Calculated values of defect formation energy and outward shift of the neighbours are reported here for 9 point defects in crystals that contain titanium. They were obtained with SevenNet at the SevenNet-0 level.

| crystal | crystal structure | defect | defect formation energy (eV) | mean outward shift of neighbours (Å) |
|---|---|---|---|---|
| TiPt3 | Cmmm | Pt vacancy (site 2 of 2), −0.5% biaxial strain in the (110) plane, cell of 31 atoms | 1.4 | -0.041 |
| Ti2NbSi2 | P4/mbm | Nb-on-Ti antisite, cell of 30 atoms | 0.2 | 0.021 |
| TiNb2MoN4 | P2/m | Mo vacancy, cell of 31 atoms | 0.6 | 0.026 |
| Zr2HfTi3N6 | Cm | N vacancy (next to 1 Hf, 3 Ti and 2 Zr), cell of 35 atoms | 3.0 | 0.031 |
| TiZn | CsCl type | Ti-on-Zn antisite, cell of 32 atoms | 0.6 | 0.043 |
| TiIrO4 | Cmmm | O vacancy (next to 1 Ir and 2 Ti), cell of 23 atoms | 3.1 | 0.051 |
| Sc2TiSiO7 | Cm | O vacancy (site 4 of 5), cell of 32 atoms | 6.6 | 0.051 |
| Ti3CN2 | P-3m1 | Ti vacancy (site 1 of 3), cell of 47 atoms | 4.2 | 0.059 |
| Ba2SrTi3O9 | P4mm | O vacancy (site 2 of 6), cell of 29 atoms | 4.8 | 0.381 |

The O vacancy in Sc2TiSiO7 shows the highest defect formation energy of all entries, 6.6 eV. At the other end of the range lies the Nb-on-Ti antisite in Ti2NbSi2, with 0.2 eV. As a rule, though not in every case, the outward shift of the neighbours is larger for crystals whose defect formation energy is higher. The trend does not hold for the Pt vacancy in TiPt3 and the Mo vacancy in TiNb2MoN4. The defect formation energy is higher for the Pt vacancy in TiPt3 (1.4 eV) than for the Mo vacancy in TiNb2MoN4 (0.6 eV), but the outward shift of the neighbours of the Pt vacancy in TiPt3, -0.041 Å, is smaller than the 0.026 Å of the Mo vacancy in TiNb2MoN4. The mean defect formation energy is 4.8 eV for the 3 crystals that contain oxygen and 1.7 eV for those that do not. The defect energies correspond to neutral defects, referenced to the pure elements for any atoms added or removed.